## Computed maximum gap near the Fermi level and maximum atomic spin moment, point defects in crystals that contain oxygen

Calculations with HSE06+D3(BJ)-ATM in the unnamed code gave the maximum gap near the Fermi level and maximum atomic spin moment of the 10 point defects in crystals that contain oxygen in this table. All crystal structures had first been relaxed with PBEsol.

| crystal | crystal structure | defect | max. gap near the Fermi level (eV) | max. spin moment of an atom (μB) |
|---|---|---|---|---|
| La2SeO2 | P-3m1 | Eu-doped, cell of 30 atoms | 2.036 | 5.93 |
| MgZnO2 | P3m1 | Mg vacancy, +2% biaxial strain in the (0001) plane, cell of 35 atoms | 2.759 | 0.46 |
| MgZn4Cd3O8 | Cm | Zn vacancy (site 1 of 3), cell of 31 atoms | 1.271 | 0.51 |
| ScGaO3 | R3c | 25% Sn | 3.018 | 0.17 |
| Sc2Zn2GaInO8 | Cm | Sc vacancy (site 2 of 2), cell of 27 atoms | 2.207 | 0.46 |
| SrTiGeO5 | P2_1/c | Sr vacancy, cell of 31 atoms | 2.457 | 0.68 |
| LuGaO3 | Cm | Ga vacancy (4-fold site), cell of 29 atoms | 2.324 | 0.60 |
| TiSi2O6 | C2 | Ag-doped, cell of 36 atoms | 3.028 | 0.29 |
| AlGa3O6 | Cm | Ga vacancy (site 3 of 3), cell of 29 atoms | 2.430 | 0.77 |
| Si2CO6 | C2 | 25% B | 7.181 | 0.23 |

Where the maximum gap near the Fermi level is larger, the maximum atomic spin moment tends to be smaller. Compare the Sr vacancy in SrTiGeO5 and the Sc vacancy in Sc2Zn2GaInO8: the Sr vacancy in SrTiGeO5 has the larger maximum gap near the Fermi level (2.457 eV, 2.207 eV), but the larger maximum atomic spin moment (0.68 μB, 0.46 μB). Likewise, the Ga vacancy in AlGa3O6 has a larger maximum gap near the Fermi level than the Zn vacancy in MgZn4Cd3O8, 2.430 eV compared with 1.271 eV, and still its maximum atomic spin moment is larger, 0.77 μB compared with 0.51 μB.